**Table of minimum direct gap and density for crystals that contain tungsten**

For 8 crystals that contain tungsten I calculated the minimum direct gap and density with PBEsol, using the unnamed code, and collected the results below.

```
crystal,minimum direct gap (eV),density (g/cm³)
WSnO5 (Pmc2_1),1.654,5.675
WPbO5 (Amm2),1.306,7.429
MgWO4 (P2/c),3.465,6.887
WPbS4 (I4_1/a),0.894,5.863
AlWO4 (C2/m),1.126,7.677
WO3 (P4/ncc),1.066,7.101
WSiO5 (I4mm),1.735,4.700
WMo2TeO12 (P4),0.696,5.461
```

AlWO4 has the highest density in the table at 7.677 g/cm³, and WSiO5 the lowest at 4.700 g/cm³. I don't see any clear relation between minimum direct gap and density in this table.